Calculated basal-plane Drude plasma energy and product of resistivity and mean free path of crystals of two elements

The table below lists the basal-plane Drude plasma energy and product of resistivity and mean free path of 11 crystals of two elements, calculated with PBE in SIESTA. From the formula alone follows the mean atomic mass, so this column is not a calculated result.

```
crystal  structure  basal-plane Drude plasma energy (eV)  resistivity × mean free path (×10⁻¹⁶ Ω m²)  mean atomic mass (u)
MgB2        P6/mmm                                 7.095                                         9.2                 15.31
AgIr        P4/mmm                                 8.151                                         5.0                150.05
CaSi2         R-3m                                 1.977                                        44.0                 32.08
NiCu       WC type                                 5.687                                         6.9                 61.12
LiTi2       I4/mmm                                 3.299                                        15.3                 34.22
AlIn        P4/mmm                                11.137                                         6.0                 70.90
AgPd        P4/mmm                                 6.780                                         9.9                107.15
CdAg       WC type                                 8.829                                         8.9                110.14
Ti2Cd       I4/mmm                                 3.225                                        18.2                 69.38
CaGe2         R-3m                                 1.766                                        65.1                 61.78
BaAu2       P6/mmm                                 4.647                                        23.5                177.09
```

Where the basal-plane Drude plasma energy is higher, the product of resistivity and mean free path is in most cases smaller. Compared with NiCu, MgB2 has the higher basal-plane Drude plasma energy (7.095 eV against 5.687 eV), but its product of resistivity and mean free path, 9.2 ×10⁻¹⁶ Ω m², is larger than the 6.9 ×10⁻¹⁶ Ω m² of NiCu. Of all entries, CaGe2 has the largest product of resistivity and mean free path (65.1 ×10⁻¹⁶ Ω m²) and AgIr the smallest (5.0 ×10⁻¹⁶ Ω m²).